**Densities: results for crystals of space group P2/m**

Here are the calculated densities of 15 crystals of space group P2/m. Method: PBE, run in VASP 6.6.1. Mean atomic masses come from the formulas, not from the calculations.

```
crystal	density (g/cm³)	mean atomic mass (u)
Si	3.1	28.1
BeCdS4	3.8	41.6
SrAlO4	4.1	29.8
KTmI4	4.2	119.3
SnTeS4	4.3	62.4
In3As	5.5	104.8
Si2Te3	5.5	87.8
HoAuF4	5.8	73.0
Sn7O16	5.9	47.3
Hf3SnSe8	5.9	107.2
CaRu2O4	6.0	43.7
La2O	7.0	97.9
SrMgTa3Sb	8.8	129.4
Bi	9.9	209.0
Hf4C	12.6	145.2
```

The highest density is found for Hf4C (12.6 g/cm³), the lowest density for Si (3.1 g/cm³). Crystals with a higher density mostly have a higher mean atomic mass as well. CaRu2O4 is an exception. Its density is higher than that of KTmI4 (6.0 g/cm³ against 4.2 g/cm³), but its mean atomic mass is lower (43.7 u against 119.3 u). KTmI4 is less dense than CaRu2O4 even with heavier atoms. Each atom takes up 47.52 Å³, against 12.14 Å³ in CaRu2O4. Density is the mean atomic mass over the volume per atom, so the extra room decides it.